Values of mean nearest-neighbour distance and density were computed with PW91 in SIESTA 5.4.2 for 15 crystals of three elements. They are listed below. Values of the mean atomic mass follow from the composition and were not obtained from the calculations.

| crystal | structure | mean atomic mass (u) | mean nearest-neighbour distance (Å) | density (g/cm³) |
|---|---|---|---|---|
| CsSbF6 | R-3 | 46.1 | 2.10 | 4.0 |
| AlBiO3 | R3c | 56.8 | 2.01 | 8.3 |
| Hg2AsBr | R3m | 139.0 | 2.64 | 7.4 |
| HfMoN2 | P-6 | 75.6 | 2.10 | 10.7 |
| TiNiSb | half-Heusler | 76.1 | 2.58 | 7.1 |
| BeSiN2 | P-6m2 | 16.3 | 1.70 | 2.8 |
| LaScO3 | cubic perovskite | 46.4 | 2.20 | 5.7 |
| ZrAl5C6 | C2/m | 24.8 | 2.14 | 3.9 |
| TiAl4Mo | Amm2 | 42.0 | 2.69 | 4.4 |
| MgSiO3 | R-3 | 20.1 | 1.84 | 3.7 |
| ZrSi2O6 | C222 | 27.0 | 1.68 | 2.6 |
| BC2O | P222_1 | 12.7 | 1.46 | 2.9 |
| InAgO | Cmme | 79.6 | 2.21 | 7.0 |
| GaCuO2 | R3m | 41.3 | 1.93 | 5.5 |
| Ti2CN | P4/mmm | 30.4 | 2.15 | 5.1 |

There is a tendency for the mean atomic mass to be higher in crystals whose density is higher. This does not hold for AlBiO3 and InAgO: AlBiO3 has the higher density of the two, 8.3 g/cm³ compared with 7.0 g/cm³, while its mean atomic mass of 56.8 u is lower than the 79.6 u of InAgO.

Although the atoms of InAgO are heavier on average, InAgO is less dense than AlBiO3. This is because its volume per atom, 18.892 Å³, is larger than that of AlBiO3, 11.396 Å³, by a greater factor. The 3 crystals that contain silicon have a mean density of 3.0 g/cm³. For the others, the mean is 6.0 g/cm³.

It is known that PW91 slightly overestimates volumes compared with measurements. The densities are therefore slightly too low.